For 7 crystals that contain vanadium, the effective electron mass and band gap given below were obtained from r2SCAN calculations performed in VASP. Geometries were taken from a prior relaxation with PBE.

| crystal | structure | electron mass (mₑ) | band gap (eV) |
|---|---|---|---|
| TiVO4 | P2_1/m | 1.43 | 0.690 |
| Hf2VAlO8 | I-4 | 3.04 | 1.957 |
| TaNb2VO10 | Pm | 2.39 | 1.756 |
| VCoSi | half-Heusler | 0.40 | 0.813 |
| VAlO4 | P6_3mc | 3.14 | 3.650 |
| Li2NbVO6 | R-3 | 0.60 | 1.513 |
| VBi2SbO8 | P-1 | 0.56 | 1.366 |

- With 3.14 mₑ, VAlO4 shows the largest effective electron mass of the crystals listed, whereas VCoSi shows the smallest effective electron mass, 0.40 mₑ.
- Across the table, band gap and effective electron mass tend to increase together: crystals with a larger band gap mostly have a larger effective electron mass.
- The tendency does not hold for VBi2SbO8 relative to TiVO4: with 1.366 eV against 0.690 eV, VBi2SbO8 has the larger band gap, but its effective electron mass of 0.56 mₑ is smaller than that of TiVO4, 1.43 mₑ.